### Defect formation energy, maximum shift of a host atom and density of states near the Fermi level of point defects in crystals that contain tellurium: calculated values

For each of 17 point defects in crystals that contain tellurium, the defect formation energy, maximum shift of a host atom and density of states near the Fermi level were calculated with rVV10 using the unnamed code and are given in the table below.

```
crystal      crystal structure                                                defect  defect formation energy (eV)  max. shift of a host atom (Å)  DOS within 0.4 eV of the Fermi level (states/eV per atom)
ReMo3Te8                  Pmm2            Mo vacancy (site 3 of 3), cell of 23 atoms                          2.56                          0.149                                                       0.57
Zr3TiTe7Se                P3m1            Zr vacancy (site 3 of 3), cell of 35 atoms                          4.49                          0.622                                                       0.56
Pt5Te2Se8                P-3m1     Se-on-Pt antisite (site 2 of 3), cell of 45 atoms                          1.40                          0.151                                                       0.33
WMoTe4                      Pm     Te-on-Mo antisite (site 2 of 2), cell of 24 atoms                          2.36                          0.743                                                       0.38
TiWMo2Te8                 Imm2                      W interstitial, cell of 25 atoms                          1.83                          0.752                                                       0.27
GaAuSb2Te5                P3m1                          Ga vacancy, cell of 35 atoms                          0.94                          0.316                                                       0.51
Zr2HfNbTe8                C2/m                   Te-on-Zr antisite, cell of 24 atoms                          3.61                          0.136                                                       0.45
HfPtTe2Se2                P3m1                     Te interstitial, cell of 25 atoms                          2.72                          0.341                                                       0.38
Mo4Te5Se3                   Pm            Mo vacancy (site 2 of 4), cell of 23 atoms                          1.99                          0.688                                                       0.33
Ge3Bi2Te6                  R3m            Ge vacancy (site 2 of 3), cell of 32 atoms                          0.89                          0.199                                                       0.24
InGe2SbTe5                P3m1     Sb-on-Te antisite (site 5 of 5), cell of 36 atoms                          0.63                          0.120                                                       0.33
Hf2Te3S                   C2/m            Hf vacancy (8-fold site), cell of 35 atoms                          4.05                          0.288                                                       0.32
ReMo3TeS7                 P3m1                      F interstitial, cell of 37 atoms                         -2.29                          0.229                                                       0.15
Sc2GeTe2Se2                R3m  Sc vacancy (next to 3 Se and 3 Te), cell of 27 atoms                          3.15                          0.594                                                       0.28
VWTe2Se2                 P-6m2                     Se interstitial, cell of 25 atoms                          1.86                          1.345                                                       0.41
SnPbTeSe2                  R3m                          Pb vacancy, cell of 34 atoms                          2.06                          0.793                                                       0.51
FeTe                    P4/nmm                     Fe interstitial, cell of 33 atoms                          0.48                          0.147                                                       0.75
```

The Fe interstitial in FeTe has the highest density of states near the Fermi level in the table, 0.75 states/eV per atom, and the F interstitial in ReMo3TeS7 the lowest, 0.15 states/eV per atom. The data give no clear link between the density of states near the Fermi level and the defect formation energy. For the 3 crystals that contain germanium, the mean density of states near the Fermi level is 0.28 states/eV per atom, compared with 0.42 states/eV per atom for the others.

All defects are neutral, and defect energies refer to atoms exchanged with the pure elements.